## Crystals of four elements: minimum direct gaps

Calculations with HSE06@PBE in GPAW gave the minimum direct gaps of 7 crystals of four elements shown in the table. Crystal structures were relaxed with PBE before these calculations. Unlike the other columns, mean atomic mass does not come from the calculations but from the formula. Some of these crystals exist only on paper. Calculations of this kind cannot show which of them can be made.

```
crystal,mean atomic mass (u),minimum direct gap (eV)
CsCdI2Cl (Pmmm),107,2.57
Ga5InAs3P3 (P31m),65,1.08
ZrSiSn2O8 (C2/m),40,3.92
HfAl2GeO6 (P4/mmm),40,3.79
Na2SrSnO4 (P-6m2),40,2.45
RbKZn2F6 (Fm-3m),37,6.10
ZrSiGeO6 (P2),32,6.28
```

Minimum direct gap ranges from 1.08 eV for Ga5InAs3P3 to 6.28 eV for ZrSiGeO6. Crystals with a larger minimum direct gap tend to have a lower mean atomic mass. One exception: minimum direct gap is 2.57 eV for CsCdI2Cl and 1.08 eV for Ga5InAs3P3, while mean atomic mass is 107 u for CsCdI2Cl and 65 u for Ga5InAs3P3, so the mean atomic mass of CsCdI2Cl is higher despite its larger minimum direct gap.